**The maximum zone-centre phonon frequency without LO shift and mean nearest-neighbour distance of selected crystals of space group I4/mmm that contain oxygen, as calculated**

The data set covers 11 crystals of space group I4/mmm that contain oxygen. For each of them the maximum zone-centre phonon frequency without LO shift and mean nearest-neighbour distance were calculated in MACE with MACE-MPA-0, and the results are listed in the table.

| crystal | max. phonon at Γ, no LO shift (cm⁻¹) | mean nearest-neighbour distance (Å) |
|---|---|---|
| Pb4Bi2O | 82.35 | 2.807 |
| Pb4Sb2O | 132.06 | 2.776 |
| Pb4As2O | 142.65 | 2.693 |
| Ba3Ga2O6 | 556.34 | 2.187 |
| Mg4ZnO5 | 558.04 | 2.124 |
| Ca2SiO4 | 688.40 | 1.957 |
| Lu2HgO4 | 698.03 | 2.021 |
| Li2MgNb2O7 | 807.70 | 2.050 |
| Mg3Zr2O7 | 841.59 | 2.076 |
| MgSc2O4 | 861.26 | 1.893 |
| Si2Bi2O | 974.11 | 2.147 |

A larger mean nearest-neighbour distance mostly goes together with a lower maximum zone-centre phonon frequency without LO shift in this set, with some exceptions. An example that runs the other way is Si2Bi2O, whose mean nearest-neighbour distance of 2.147 Å is larger than the 1.957 Å of Ca2SiO4, while its maximum zone-centre phonon frequency without LO shift, 974.11 cm⁻¹, is higher than the 688.40 cm⁻¹ found for Ca2SiO4. A close match in mean nearest-neighbour distance does not imply a close match in maximum zone-centre phonon frequency without LO shift, as the comparison of Mg4ZnO5 and Si2Bi2O shows: their mean nearest-neighbour distances are 2.124 Å and 2.147 Å, their maximum zone-centre phonon frequencies without LO shift 558.04 cm⁻¹ and 974.11 cm⁻¹. The maximum zone-centre phonon frequency without LO shift decreases throughout the series Pb4As2O 142.65 cm⁻¹, Pb4Sb2O 132.06 cm⁻¹, Pb4Bi2O 82.35 cm⁻¹, in which only one element changes, going down its group.